The table lists 11 point defects in crystals that contain silver with their maximum shift of a host atom and defect formation energy, calculated with SevenNet-0 in SevenNet.

| crystal | crystal structure | defect | max. shift of a host atom (Å) | defect formation energy (eV) |
|---|---|---|---|---|
| InAgS2 | I-42d | In vacancy, cell of 31 atoms | 0.4 | 3.9 |
| CaAg | Cmcm | Ca interstitial, cell of 25 atoms | 2.8 | 1.7 |
| Ag12Sn3Sb | Pmm2 | Sn vacancy (site 1 of 3), cell of 31 atoms | 0.1 | 1.0 |
| AlAg | P4/mmm | Ag vacancy (next to 8 Ag and 4 Al), cell of 23 atoms | 0.1 | 0.5 |
| AgGaS2 | I-42d | Ag vacancy, cell of 31 atoms | 0.1 | 0.5 |
| BaAgAs | P6_3/mmc | Ag vacancy, cell of 23 atoms | 0.1 | 0.4 |
| Al2CuAgO4 | P-6m2 | Ag vacancy, cell of 31 atoms | 0.1 | 0.3 |
| AgHF2 | R-3m | Ag vacancy, cell of 51 atoms | 0.3 | 0.2 |
| CsAgC2 | P4_2/mmc | H interstitial, cell of 33 atoms | 0.6 | -0.2 |
| Ga2CuAgSe4 | I-4 | O interstitial, cell of 33 atoms | 0.5 | -0.3 |
| LiTa2AgO6 | R3 | Ag vacancy, cell of 39 atoms | 0.1 | -0.3 |

Sorting the crystals by defect formation energy gives no clear pattern in their maximum shift of a host atom. The defects are neutral, and their energies refer to atoms exchanged with the pure elements.